### Worked example: mean nearest-neighbour distance and density of states near the Fermi level of films with (11-20) faces that contain silicon

Here 8 films with (11-20) faces that contain silicon are set out with their mean nearest-neighbour distance and density of states near the Fermi level. None of these figures is measured: each was computed with PBEsol in GPAW 26.7.0.

\begin{tabular}{lrrrr}
\hline
crystal & crystal structure & film & mean nearest-neighbour distance (Å) & DOS within 0.2 eV of the Fermi level (states/eV per atom) \\
\hline
MoSi3C4(11-20) & P3m1 & 4.6 Å & 1.84 & 0.29 \\
NiIrSi4(11-20) & R-3m & 7.8 Å & 2.36 & 0.40 \\
TiNiSi4(11-20) & R-3m & 7.3 Å & 2.33 & 0.48 \\
Al2CuSiN4(11-20) & P-6m2 & 4.7 Å & 1.82 & 0.30 \\
Si2C(11-20) & P3m1 & 8.0 Å & 1.94 & 0.20 \\
NbSi2B(11-20) & R3m & 4.7 Å & 2.18 & 0.48 \\
FePdSi4(11-20) & R-3m & 5.6 Å & 2.30 & 0.43 \\
IrRuSi4(11-20) & R-3m & 5.7 Å & 2.41 & 0.50 \\
\hline
\end{tabular}

Looking down the density of states near the Fermi level column, the values run from 0.20 states/eV per atom for Si2C(11-20) up to 0.50 states/eV per atom for IrRuSi4(11-20). Crystals with a larger mean nearest-neighbour distance tend, on the whole, to have a higher density of states near the Fermi level as well. This does not hold for every pair. Although the mean nearest-neighbour distance of NiIrSi4(11-20) (2.36 Å) is larger than that of NbSi2B(11-20) (2.18 Å), the density of states near the Fermi level of NiIrSi4(11-20) is lower: 0.40 states/eV per atom against 0.48 states/eV per atom.